The table lists band gap and mean nearest-neighbour distance for 12 crystals that contain iodine. All values were calculated with PBEsol in GPAW.

\begin{tabular}{lrr}
\hline
crystal & band gap (eV) & mean nearest-neighbour distance (Å) \\
\hline
Li6ICl5 (Cmmm) & 5.378 & 2.5199 \\
CuTe2I (P2\_1/c) & 0.777 & 2.5437 \\
SrZrPI (R3m) & 0.000 & 2.7980 \\
Cs2HfI3Cl3 (R3m) & 2.443 & 2.8837 \\
CaCdAsI (P-6m2) & 0.000 & 2.8972 \\
Cs2Tl2I3Cl3 (R3m) & 0.535 & 2.9885 \\
Cs2AuAsI6 (Fm-3m) & 0.000 & 3.1101 \\
CsRbAgSbI6 (P4mm) & 0.000 & 3.1329 \\
InI (Cmcm) & 0.815 & 3.2002 \\
NaI (rock salt) & 3.620 & 3.2025 \\
BaI2 (Pnma) & 3.161 & 3.4793 \\
KI (rock salt) & 3.896 & 3.4960 \\
\hline
\end{tabular}

The mean nearest-neighbour distance ranges from 2.5199 Å for Li6ICl5 to 3.4960 Å for KI. In these data, the mean nearest-neighbour distance does not follow the band gap in any clear way.

Calculations of this kind do not show whether all of these crystals can be made. Some exist only on paper.